### The density, mean nearest-neighbour distance and formation energy of crystals of two elements

We calculated the density, mean nearest-neighbour distance and formation energy of 14 crystals of two elements using SevenNet-0 as implemented in SevenNet. The table below collects the values. Unlike the other columns, the mean atomic mass required no calculation beyond the formula.

| crystal | density (g/cm³) | mean atomic mass (u) | mean nearest-neighbour distance (Å) | formation energy (eV/atom) |
|---|---|---|---|---|
| GeS (rock salt) | 4.30 | 52 | 2.7241 | −0.15 |
| Co2Rh (CdI2 type) | 10.20 | 74 | 2.4798 | 0.06 |
| Al2Ru (I4/mmm) | 6.09 | 52 | 2.5999 | −0.74 |
| Ge3As4 (Fd-3m) | 5.34 | 74 | 2.5733 | 0.09 |
| TaC (WC type) | 13.76 | 96 | 2.2764 | −0.25 |
| Ga3Co2 (P-4c2) | 7.76 | 65 | 2.3386 | −0.19 |
| Mg3Sb2 (Pn-3m) | 3.60 | 63 | 2.8730 | −0.28 |
| Ti3Al (P6_3/mmc) | 4.26 | 43 | 2.8171 | −0.33 |
| Fe3Pd (Cu3Au type) | 8.75 | 68 | 2.6394 | −0.03 |
| LiHg3 (P6_3/mmc) | 10.97 | 152 | 3.0640 | −0.19 |
| MgSe (P6_3mc) | 3.18 | 52 | 2.5969 | −1.25 |
| SrF2 (Pnma) | 4.52 | 42 | 2.4917 | −3.88 |
| CoAs3 (Im-3) | 6.65 | 71 | 2.3493 | −0.29 |
| CdFe (P6/mmm) | 7.45 | 84 | 2.6812 | 0.37 |

The formation energy and the mean atomic mass tended to go up together in this table. A counterexample came from GeS and CoAs3: with −0.15 eV/atom the formation energy of GeS was higher than the −0.29 eV/atom of CoAs3, but its mean atomic mass of 52 u was lower than 71 u.